I calculated the maximum gap near the Fermi level and substitution energy of 12 point defects in crystals that contain arsenic with LDA, using Quantum ESPRESSO 7.5, and the values are collected below.

| crystal | crystal structure | defect | max. gap near the Fermi level (eV) | substitution energy (eV) |
|---|---|---|---|---|
| Ga4AsP3 | P-4m2 | Al-doped, cell of 32 atoms | 1.242 | -0.32 |
| Al2AsP | P-4m2 | S-doped, cell of 32 atoms | 1.004 | -0.30 |
| AlGaInAs3 | Cm | Mg-doped, cell of 36 atoms | 0.526 | 0.26 |
| Al3AsP2 | Imm2 | Ga-doped, cell of 30 atoms | 1.314 | 0.40 |
| Al2SbAs | R3m | Zn-doped, cell of 28 atoms | 0.574 | 0.70 |
| AlInAsP | R3m | Si-doped, cell of 28 atoms | 0.926 | 0.72 |
| GaIn2AsP2 | P3m1 | Zn-doped, cell of 24 atoms | 0.456 | 0.76 |
| Al4AsP3 | Amm2 | Mg-doped, −1.2% biaxial strain in the (001) plane, cell of 32 atoms | 1.088 | 1.10 |
| AlGa4As3P2 | R3m | Ge-doped, cell of 30 atoms | 0.552 | 1.11 |
| Al4InSbAs4 | Imm2 | Si-doped, cell of 30 atoms | 0.634 | 1.56 |
| AlGa5AsP5 | Pm | Sn-doped, cell of 24 atoms | 1.043 | 1.64 |
| Al4Ga2As5P | P3m1 | Ge-doped, cell of 36 atoms | 0.617 | 1.76 |

The maximum gap near the Fermi level ranges from 0.456 eV for Zn-doped GaIn2AsP2 to 1.314 eV for Ga-doped Al3AsP2. I find no clear link between the substitution energy and the maximum gap near the Fermi level in this set.

I treat the defects as neutral and give their energies for exchange of atoms with the pure elements.